The table lists the ionisation energy, electron affinity and band gap of 12 films that contain oxygen, all calculated with LAK in VASP 6.6.1. Before these calculations, the crystal structures had been relaxed with PBE.

| crystal | crystal structure | film | ionisation energy (eV) | electron affinity (eV) | band gap (eV) |
|---|---|---|---|---|---|
| ZrSnO4(001) | I4_1/amd | 3.4 Å | 6.6 | 5.627 | 0.9 |
| NaLaO2(110) | I4_1/amd | 10.2 Å | 3.7 | 1.502 | 2.2 |
| Bi2SeO2(101) | I4/mmm | 7.5 Å | 4.9 | 2.648 | 2.3 |
| TiSnPb2O6(100) | I4/m | 11.4 Å | 6.2 | 3.744 | 2.5 |
| SiO2(100) | P4_12_12 | 10.2 Å | 7.5 | 4.831 | 2.6 |
| MgV2O6(010) | C2/m | 5.2 Å | 8.0 | 5.125 | 2.9 |
| ZrO2(100) | – | 9 Å, Zr at the surface | 5.4 | 2.053 | 3.4 |
| MgHf2O5(010) | Cmcm | 10.3 Å | 7.6 | 3.692 | 3.9 |
| Y2Si2O7(110) | – | 11 Å, O at the surface | 6.7 | 2.063 | 4.6 |
| Al2O3(0001) | R-3c | 8.7 Å | 7.0 | 1.600 | 5.4 |
| MgSiO3(100) | C2/m | 6.3 Å | 8.1 | 2.667 | 5.5 |
| CO2(100) | P4_12_12 | 8.2 Å | 9.9 | 4.138 | 5.8 |

A larger band gap usually goes with a higher ionisation energy, although the trend is not strict. One exception involves Y2Si2O7(110) and MgV2O6(010). Although Y2Si2O7(110) has the larger band gap, with 4.6 eV against 2.9 eV, its ionisation energy of 6.7 eV is lower than that of MgV2O6(010), 8.0 eV. CO2(100) has the largest band gap in the table, 5.8 eV, and ZrSnO4(001) the smallest, 0.9 eV.